## Point defects in crystals that contain nitrogen compared by change in volume per atom, distance to the site's neighbours and maximum gap near the Fermi level

This table covers 15 point defects in crystals that contain nitrogen. Its columns hold the change in volume per atom, distance to the site's neighbours and maximum gap near the Fermi level, which we obtain from PBE calculations in VASP.

| crystal | crystal structure | defect | change in volume (%) | mean distance to neighbours (Å) | max. gap near the Fermi level (eV) |
|---|---|---|---|---|---|
| Sc5AlN6 | C2/m | Se-doped, cell of 24 atoms | 6.1 | 2.47 | 0.227 |
| Y2Sc2InN5 | R3m | 12.5% Ti | -1.9 | 2.23 | 0.580 |
| Al3InN4 | P3m1 | 8.33% Si | 0.1 | 1.82 | 0.770 |
| Hf3N4 | I-43d | S-doped, cell of 28 atoms | 4.3 | 2.56 | 1.080 |
| Ge3N4 | Fd-3m | 6.25% C | 1.0 | 2.00 | 1.216 |
| Al2Ga3InN6 | Cm | O-doped, cell of 24 atoms | 1.3 | 2.09 | 1.236 |
| Sc3GaN4 | Pm | Sb-doped, cell of 32 atoms | 9.9 | 2.81 | 1.485 |
| Al5InN6 | Cm | Sn-doped, cell of 36 atoms | 3.0 | 2.15 | 1.958 |
| HfAlN2F | P-6m2 | 16.7% Zn | 1.3 | 2.11 | 2.056 |
| Si3N4 | I-43d | 6.25% C | 1.2 | 1.83 | 2.402 |
| Al2GaN3 | P3m1 | C-doped, cell of 48 atoms | 0.5 | 1.97 | 2.501 |
| GaAlN2 | P-4m2 | 12.5% Ge | 0.4 | 1.91 | 2.523 |
| Al5GaN6 | Cm | 5.56% O | 1.3 | 1.98 | 3.250 |
| MgSiN2 | Pna2_1 | Zn-doped, cell of 32 atoms | -0.3 | 2.09 | 3.797 |
| AlN | wurtzite | S-doped, cell of 48 atoms | 3.3 | 2.25 | 3.806 |

Sb-doped Sc3GaN4 has the largest change in volume per atom in the table, 9.9 %, and Y2Sc2InN5 with 12.5% Ti has the smallest change in volume per atom, -1.9 %. On the whole, the crystals with the larger change in volume per atom also have the larger distance to the site's neighbours. Si3N4 with 6.25% C and Y2Sc2InN5 with 12.5% Ti break the tendency. The change in volume per atom is larger for Si3N4 with 6.25% C (1.2 %, against -1.9 %), while the distance to the site's neighbours is smaller for Si3N4 with 6.25% C (1.83 Å, against 2.23 Å). The trend fails for C-doped Al2GaN3 and Zn-doped MgSiN2 too. Here C-doped Al2GaN3 carries the larger change in volume per atom (0.5 % against -0.3 %), while the distance to the site's neighbours of C-doped Al2GaN3, 1.97 Å, is smaller than the 2.09 Å of Zn-doped MgSiN2. The mean change in volume per atom comes to 4.7 % for the 3 crystals that contain scandium, against 1.4 % for the rest.